### Calculation of band gaps for crystals of space group P-6

The table lists the band gaps of 9 crystals of space group P-6, as calculated at the HSE06 level with VASP 6.6.1. Structural relaxation had been performed with PBEsol before the calculations reported here. Unlike the other quantities, the mean atomic mass follows from the composition alone and was not obtained from the calculations.

```
crystal   mean atomic mass (u)  band gap (eV)
YInH6O6                     22            4.8
LaYH6O6                     24            5.6
LuYH6O6                     26            5.6
Si3Ge3N8                    30            4.7
Ge3Sn3N8                    49            2.1
Hf3Ge3N8                    62            2.9
LaSmCl6                     63            0.0
Ta2CrN3                     76            0.0
La2I3Br3                   112            3.8
```

The mean band gap is 5.3 eV for the 3 crystals that contain oxygen and 2.2 eV for those that do not. Crystals with a larger band gap tend to have a lower mean atomic mass. Not every pair fits. For La2I3Br3 the band gap is 3.8 eV and the mean atomic mass is 112 u. For Ge3Sn3N8 they are 2.1 eV and 49 u. The mean atomic mass of La2I3Br3 is higher, although its band gap is larger.